# Table of films with (11-20) faces with computed surface energy and mean nearest-neighbour distance

Here we have 7 films with (11-20) faces. Their surface energy and mean nearest-neighbour distance were computed with PET-OMAD-S, using UPET 0.3.1.

| crystal | crystal structure | film | surface energy (J/m²) | mean nearest-neighbour distance (Å) |
|---|---|---|---|---|
| Nb2CN(11-20) | P-6m2 | 7.4 Å | 2.7 | 2.128 |
| In4As3N(11-20) | R3m | 8.1 Å | 0.4 | 2.435 |
| InCuO2(11-20) | R3m | 3.5 Å | 0.6 | 1.934 |
| Ge2SnPb3C2(11-20) | P3m1 | 4.1 Å | 0.5 | 2.338 |
| S(11-20) | Pm-3m | 5.3 Å | 0.0 | 2.414 |
| CaAl2Si2(11-20) | P-3m1 | 4.1 Å | 1.0 | 2.561 |
| TiS(11-20) | WC type | 11.3 Å | 1.8 | 2.414 |

- For the surface energy, the extremes are Nb2CN(11-20) (2.7 J/m²) and S(11-20) (0.0 J/m²).
- In this table, the mean nearest-neighbour distance and the surface energy show no clear relation to each other.
- In4As3N(11-20) and TiS(11-20) have nearly the same mean nearest-neighbour distance (2.435 Å and 2.414 Å), but clearly different surface energies: 0.4 J/m² against 1.8 J/m².